# Table of volumes per atom, crystals of space group C2/m

The table lists volumes per atom for 8 crystals of space group C2/m, calculated with PET-OMat-S in UPET 0.3.1. Mean atomic mass follows directly from composition and needs no calculation.

| crystal | volume per atom (Å³) | mean atomic mass (u) |
|---|---|---|
| Cd2TeSe | 26.8 | 108 |
| TiNb4CN4 | 10.9 | 49 |
| SiSnC | 17.4 | 53 |
| Pb4TeSe3 | 31.3 | 149 |
| SiGeSn2 | 28.5 | 85 |
| CoNi2Cu | 11.0 | 60 |
| BaNi2As2 | 20.4 | 81 |
| Fe2Co4Ni | 11.1 | 58 |

A larger volume per atom generally goes with a higher mean atomic mass, though not in every case. The tendency does not hold for SiSnC and CoNi2Cu. Despite a larger volume per atom (17.4 Å³ against 11.0 Å³), SiSnC has a lower mean atomic mass, 53 u against 60 u. For the 3 crystals that contain nickel, the mean volume per atom comes to 14.2 Å³. The other crystals give 23.0 Å³. Pb4TeSe3 has the largest volume per atom, 31.3 Å³. TiNb4CN4 has the smallest, 10.9 Å³.